Calculated values of gap between filled and empty levels and maximum shift of a host atom for point defects in crystals that contain indium

Calculated gap between filled and empty levels and maximum shift of a host atom of 11 point defects in crystals that contain indium are collected in the table. All values were obtained with r2SCAN+D3(BJ)-ATM in the unnamed plane-wave code.

```
crystal,crystal structure,defect,gap between filled and empty levels (eV),max. shift of a host atom (Å)
GaInSeS,P3m1,"Se vacancy (next to 3 Ga), cell of 31 atoms",0.3,0.13
AlGaInSb3,Imm2,"In-on-Ga antisite, cell of 30 atoms",0.8,0.15
InHO2,Pmn2_1,"O vacancy (site 2 of 2), cell of 31 atoms",2.1,0.15
AlIn3P4,P-43m,"In-on-Al antisite, cell of 32 atoms",1.7,0.15
Ga3InSeS3,P3m1,"In-on-Ga antisite (site 1 of 3), cell of 32 atoms",1.6,0.16
Ga3InSb4,Amm2,"Ga interstitial, cell of 33 atoms",0.0,0.18
InN,wurtzite,"H interstitial, cell of 37 atoms",0.0,0.22
AlIn3Sb3N,R3m,"In-on-Al antisite, +1.2% biaxial strain in the (0001) plane, cell of 32 atoms",0.0,0.24
GaIn5Sb2P4,C222,"In-on-P antisite, cell of 24 atoms",0.0,0.25
GaIn3Sb4,I-42m,"Ga vacancy, cell of 39 atoms",0.0,0.33
ScInSiGeO7,P1,"Li interstitial, cell of 34 atoms",0.0,0.56
```

The maximum shift of a host atom spans from 0.13 Å for the Se vacancy in GaInSeS to 0.56 Å for the Li interstitial in ScInSiGeO7. A larger maximum shift of a host atom is, in most cases, accompanied by a smaller gap between filled and empty levels. The trend does not hold for the O vacancy in InHO2 and the Se vacancy in GaInSeS. Although the maximum shift of a host atom of the O vacancy in InHO2 is larger (0.15 Å compared with 0.13 Å), its gap between filled and empty levels is larger, at 2.1 eV against 0.3 eV.